## Calculated maximum shift of a host atom, gap between filled and empty levels and outward shift of the neighbours of point defects in crystals that contain zirconium

Below are 7 point defects in crystals that contain zirconium with their maximum shift of a host atom, gap between filled and empty levels and outward shift of the neighbours. We computed them with PBE+D3(BJ), using VASP.

```
crystal     crystal structure                                                                         defect  max. shift of a host atom (Å)  gap between filled and empty levels (eV)  mean outward shift of neighbours (Å)
ZrSe2               CdI2 type                                            Se-on-Zr antisite, cell of 27 atoms                           0.06                                     0.228                                  -0.1
ZrHfSe2S2               P-3m1                                             S-on-Se antisite, cell of 24 atoms                           0.02                                     0.217                                   0.0
ZrHfSe4                 P-3m1  Hf-on-Zr antisite, +1.5% biaxial strain in the (0001) plane, cell of 24 atoms                           0.02                                     0.172                                   0.0
Zr2HfSe4S2               P3m1                            Zr vacancy (next to 3 S and 3 Se), cell of 35 atoms                           1.10                                     0.164                                   0.2
ZrHfTi2S8                P2/m                              Hf-on-Ti antisite (site 1 of 2), cell of 24 atoms                           0.08                                     0.116                                   0.1
ZrBrN                    Pmmn                                                    N vacancy, cell of 23 atoms                           0.12                                     0.000                                   0.1
ZrHfN2Cl2                 R3m                            N vacancy (next to 1 Hf and 3 Zr), cell of 23 atoms                           0.12                                     0.000                                   0.0
```

The 4 crystals that contain selenium have a mean gap between filled and empty levels of 0.195 eV. For the others, the mean is 0.039 eV. The maximum shift of a host atom and the gap between filled and empty levels mostly run against each other: a larger maximum shift of a host atom usually means a smaller gap between filled and empty levels. Compare the Se-on-Zr antisite in ZrSe2 and the Hf-on-Zr antisite in ZrHfSe4. The Se-on-Zr antisite in ZrSe2 has a larger maximum shift of a host atom (0.06 Å, against 0.02 Å for the Hf-on-Zr antisite in ZrHfSe4), but a larger gap between filled and empty levels (0.228 eV, against 0.172 eV).